Density of states near the Fermi level, degree of spin polarisation near the Fermi level and net spin moment per atom across crystals that contain germanium

The table lists density of states near the Fermi level, degree of spin polarisation near the Fermi level and net spin moment per atom for 8 crystals that contain germanium, all computed with LDA in SIESTA 5.4.2. All structures had been relaxed with PBEsol before these runs.

```
crystal     structure  DOS within 0.2 eV of the Fermi level (states/eV per atom)  degree of spin polarisation (%)  net moment per atom (μB)
Fe6PtGe        P4/mmm                                                        0.9                             10.7                     1.671
Mn3Fe3GeSn      P-6m2                                                        0.9                             19.8                     1.288
Mn6GePb         P-6m2                                                        1.3                             49.9                     1.093
MnGe            P2_13                                                        0.9                              8.4                     0.857
FeGe           P6/mmm                                                        0.8                             60.8                     0.607
VGeSnC           P3m1                                                        0.7                             24.7                     0.277
MnCoGe2          C2/m                                                        0.7                             29.1                     0.153
Co2SiGe        P2_1/m                                                        0.7                              5.0                     0.017
```

Fe6PtGe tops the table in net spin moment per atom with 1.671 μB, while Co2SiGe sits at the bottom with 0.017 μB. Crystals with a higher density of states near the Fermi level mostly have a larger net spin moment per atom too.

Mn6GePb breaks the pattern relative to Fe6PtGe, with a higher density of states near the Fermi level (1.3 states/eV per atom vs 0.9 states/eV per atom) but a smaller net spin moment per atom (1.093 μB vs 1.671 μB). Averaged over the 3 crystals that contain iron, the net spin moment per atom is 1.189 μB, against 0.479 μB for the rest.